# Computed formation energy and density for crystals of four elements

We calculated the formation energy and density of 10 crystals of four elements with SevenNet-0 in SevenNet. The results are collected in the table.

```json
[
  {"crystal": "Ga2In3As3N2 (R3m)", "formation energy (eV/atom)": 0.062, "density (g/cm³)": 5.6},
  {"crystal": "CrFePdPt (Pmm2)", "formation energy (eV/atom)": -0.168, "density (g/cm³)": 12.4},
  {"crystal": "ScNbInC (P6_3mc)", "formation energy (eV/atom)": -0.602, "density (g/cm³)": 6.5},
  {"crystal": "ScAlGaN3 (I4mm)", "formation energy (eV/atom)": -1.043, "density (g/cm³)": 5.1},
  {"crystal": "K2CuPbBr6 (Fm-3m)", "formation energy (eV/atom)": -1.153, "density (g/cm³)": 4.0},
  {"crystal": "HfNbPb2O6 (P4/mmm)", "formation energy (eV/atom)": -2.257, "density (g/cm³)": 9.2},
  {"crystal": "Ti2SnPbO6 (R32)", "formation energy (eV/atom)": -2.278, "density (g/cm³)": 6.9},
  {"crystal": "ZrTi2NbO8 (Imm2)", "formation energy (eV/atom)": -2.972, "density (g/cm³)": 4.8},
  {"crystal": "Ba2ScNbO6 (Pmm2)", "formation energy (eV/atom)": -3.072, "density (g/cm³)": 5.8},
  {"crystal": "LaLuAl2O6 (P-3m1)", "formation energy (eV/atom)": -3.214, "density (g/cm³)": 6.2}
]
```

CrFePdPt shows the highest density in the table, 12.4 g/cm³, while K2CuPbBr6 shows the lowest, 4.0 g/cm³. No clear link between the density and the formation energy is apparent in these data.

The calculations leave open whether all of these crystals can be made. Some of them have only been proposed on paper.